Using SevenNet 0.13.0 with SevenNet-l3i5, the elastic constant C33 and volume per atom were calculated for each of 9 crystals that contain iridium, and the table records the results.

\begin{tabular}{lrr}
\hline
crystal & C33 (GPa) & volume per atom (Å³) \\
\hline
TiIrO3 (R3c) & 364 & 10.8 \\
FeCo12Ir (R-3) & 332 & 11.2 \\
Co3IrSi3Ge (R3) & 285 & 12.0 \\
Al2CoIr (P4/mmm) & 317 & 12.5 \\
CoCuAgIr (P3m1) & 266 & 14.0 \\
IrRu (P-3m1) & 510 & 14.2 \\
CoIrSi2Ge2 (R-3m) & 228 & 15.1 \\
Ir2Si3 (P-3m1) & 183 & 15.1 \\
CeGa2Ir2 (I4/mmm) & 169 & 18.5 \\
\hline
\end{tabular}

As a rule, though not without exceptions, the crystals with the higher elastic constant C33 were those with the smaller volume per atom. Comparing IrRu with Co3IrSi3Ge gave a counterexample. The elastic constant C33 of IrRu, 510 GPa, was higher than that of Co3IrSi3Ge, 285 GPa, whereas its volume per atom, 14.2 Å³, was larger than the 12.0 Å³ found for Co3IrSi3Ge. The largest volume per atom in the table belonged to CeGa2Ir2, at 18.5 Å³, while TiIrO3 had the smallest volume per atom, at 10.8 Å³.

The calculations said nothing about whether every one of these crystals can be synthesised. Some are known only as predictions.